Table: Fermi velocity, volume per atom and density of crystals of space group Fd-3m

Below are 6 crystals of space group Fd-3m with their Fermi velocity, volume per atom and density. All values were calculated with LDA in SIESTA 5.4.2.

| crystal | mean Fermi velocity (×10⁵ m/s) | volume per atom (Å³) | density (g/cm³) |
|---|---|---|---|
| NaPd | 4.8 | 16.567 | 6.49 |
| VW | 5.5 | 14.095 | 13.83 |
| TaW | 7.3 | 16.133 | 18.77 |
| NbW | 8.2 | 16.144 | 14.23 |
| AlCu | 8.3 | 12.930 | 5.81 |
| AlAg | 9.0 | 16.258 | 6.89 |

As far as this table goes, knowing the Fermi velocity of a crystal tells you little about its volume per atom. For VW 14.095 Å³, NbW 16.144 Å³, TaW 16.133 Å³, in which each step replaces one element by the one below it in its group, the volume per atom does not move steadily in one direction.